### Calculated entropy at 298 K, linear thermal expansion coefficient at 300 K, lattice parameter a and minimum direct gap of crystals of space group Fm-3m that contain hydrogen

Using Quantum ESPRESSO 7.5 with PBEsol, we computed the entropy at 298 K, linear thermal expansion coefficient at 300 K, lattice parameter a and minimum direct gap for a set of 6 crystals of space group Fm-3m that contain hydrogen, listed in the table that follows.

| crystal | entropy at 298 K (J/(K·mol of atoms)) | linear thermal expansion at 300 K (×10⁻⁶/K) | a (Å) | minimum direct gap (eV) |
|---|---|---|---|---|
| Mg2RuH6 | 12.0 | 21.2 | 6.577 | 2.98 |
| Sr2RuH6 | 14.5 | 15.6 | 7.519 | 2.21 |
| Sr2FeH6 | 13.3 | 14.6 | 7.337 | 1.26 |
| Mg2FeH6 | 10.0 | 18.0 | 6.340 | 1.81 |
| Ca2RuH6 | 12.0 | 15.7 | 7.122 | 2.38 |
| Ba2RuH6 | 16.6 | 15.3 | 7.949 | 2.04 |

The minimum direct gap and the linear thermal expansion coefficient at 300 K follow each other fairly well. A larger minimum direct gap usually means a larger linear thermal expansion coefficient at 300 K. Not every crystal fits, though. Sr2RuH6 has a minimum direct gap of 2.21 eV against 1.81 eV for Mg2FeH6, but its linear thermal expansion coefficient at 300 K, at 15.6 ×10⁻⁶/K, is smaller than the 18.0 ×10⁻⁶/K of Mg2FeH6. In the series Mg2RuH6 2.98 eV, Ca2RuH6 2.38 eV, Sr2RuH6 2.21 eV, Ba2RuH6 2.04 eV, only one element changes, moving down its group, and the minimum direct gap falls at every step. The minimum direct gap spans from 1.26 eV for Sr2FeH6 up to 2.98 eV for Mg2RuH6.